# Net spin moment per atom and density of states near the Fermi level calculated for films that contain iron

The table below gives the net spin moment per atom and density of states near the Fermi level for 10 films that contain iron. All values were obtained from r2SCAN calculations carried out in the unnamed plane-wave code. The crystal structures used in these calculations had been relaxed beforehand with PBEsol.

| crystal | crystal structure | film | net moment per atom (μB) | DOS within 0.2 eV of the Fermi level (states/eV per atom) |
|---|---|---|---|---|
| MnFe2Co2(010) | Imm2 | 6.9 Å | 2.545 | 0.80 |
| MnFe5(100) | P2/m | 7.2 Å | 2.503 | 0.76 |
| Mn2Fe2Co(100) | C2/m | 17.2 Å | 2.213 | 0.74 |
| FeCo2(11-20) | P-6m2 | 7.3 Å | 2.185 | 0.68 |
| Mn2Fe3(001) | Fmmm | 9.9 Å | 1.921 | 1.01 |
| FeCoB(110) | Fmmm | 7.1 Å | 1.235 | 0.59 |
| Fe2CoNiB2(110) | Fmm2 | 7.1 Å | 1.079 | 0.55 |
| V2Mn5Fe3B10(100) | – | 7 Å, V at the surface | 0.980 | 0.39 |
| Sr3Fe2O5(010) | Immm | 5.7 Å | 0.734 | 0.13 |
| Sr2FeClO3(100) | P4/nmm | 9.7 Å | 0.671 | 0.12 |

In general, the net spin moment per atom increases with the density of states near the Fermi level, so that a higher density of states near the Fermi level mostly goes along with a larger net spin moment per atom. For Mn2Fe3(001) and MnFe5(100) the trend is reversed: Mn2Fe3(001) has the higher density of states near the Fermi level of the two (1.01 states/eV per atom against 0.76 states/eV per atom), while its net spin moment per atom is smaller (1.921 μB against 2.503 μB). The net spin moment per atom ranges from 0.671 μB for Sr2FeClO3(100) to 2.545 μB for MnFe2Co2(010). Separating the 5 crystals that contain manganese from the rest gives mean values of the net spin moment per atom of 2.032 μB and 1.181 μB, respectively.